Using PBE+D3(BJ) in GPAW, we calculated the band gaps of 10 crystals that contain tellurium, and the results are listed below. Structure relaxation was done separately, with r2SCAN, ahead of the calculations reported here. Unlike the other columns, the mean atomic mass comes straight from the formula rather than from the calculations.

| crystal | structure | mean atomic mass (u) | band gap (eV) |
|---|---|---|---|
| HgTe | rock salt | 164.1 | 0.0 |
| HgTe | P6_3/mmc | 164.1 | 0.0 |
| Cd3TeSeS | Imm2 | 96.0 | 0.5 |
| GaInTe3 | P6_3/mmc | 113.5 | 0.0 |
| Mg2Cd3HgTe6 | C2 | 112.7 | 0.9 |
| CdTe | zinc blende | 120.0 | 0.7 |
| Sn2TeS3 | C2 | 76.9 | 1.5 |
| ZnBeHgTe3 | Cm | 109.6 | 0.9 |
| ZnTe | zinc blende | 96.5 | 1.3 |
| GaAgTe2 | I-42d | 108.2 | 0.3 |

The mean atomic mass of Cd3TeSeS is 96.0 u, almost the same as the 96.5 u of ZnTe. Their band gap values are clearly apart, though, at 0.5 eV and 1.3 eV. There is a general tendency for the band gap to be smaller in crystals whose mean atomic mass is higher. Exceptions exist. Take Mg2Cd3HgTe6: its mean atomic mass, 112.7 u, is higher than that of Cd3TeSeS, 96.0 u. Yet its band gap, 0.9 eV, is larger than that of Cd3TeSeS, 0.5 eV. A further exception is CdTe compared with GaAgTe2. Its mean atomic mass is higher, 120.0 u against 108.2 u, but its band gap of 0.7 eV is larger than the 0.3 eV of GaAgTe2. As is typical for PBE+D3(BJ), the calculated band gaps tend to be smaller than measured values.